**Table of gap between filled and empty levels and maximum atomic spin moment for point defects in crystals that contain nitrogen**

For 8 point defects in crystals that contain nitrogen, the gap between filled and empty levels and maximum atomic spin moment were calculated with r2SCAN+D3(BJ) using VASP, and the results are given in the following table. The crystal structures had been relaxed with PBEsol before these calculations were made.

| crystal | crystal structure | defect | gap between filled and empty levels (eV) | max. spin moment of an atom (μB) |
|---|---|---|---|---|
| AlN | wurtzite | N vacancy, cell of 35 atoms | 0.000 | 0.049 |
| Si3N4 | I-43d | Bi-doped, cell of 28 atoms | 0.261 | 0.153 |
| InAlN2 | R3m | Pb-doped, cell of 28 atoms | 0.000 | 0.168 |
| GaAlN2 | P4/mmm | Ga vacancy, +0.8% biaxial strain in the (001) plane, cell of 31 atoms | 0.000 | 0.201 |
| Sr2NCl | R-3m | C-doped, +1% biaxial strain in the (0001) plane, cell of 28 atoms | 0.739 | 0.325 |
| Mg3H3N | Pm-3m | Mg vacancy, cell of 55 atoms | 0.000 | 0.393 |
| Na3NO3 | I4cm | 8.33% F | 0.826 | 0.555 |
| LiH2N | I-4 | H vacancy (site 1 of 2), cell of 31 atoms | 1.574 | 0.594 |

The table showed a tendency for the maximum atomic spin moment to be larger in crystals where the gap between filled and empty levels was larger. One exception was Bi-doped Si3N4, whose gap between filled and empty levels of 0.261 eV was larger than the 0.000 eV of the Mg vacancy in Mg3H3N, while its maximum atomic spin moment, 0.153 μB, was smaller than that of the Mg vacancy in Mg3H3N, 0.393 μB. For the 3 crystals in the table that contain aluminium, the gap between filled and empty levels averaged 0.000 eV. The remaining crystals averaged 0.680 eV.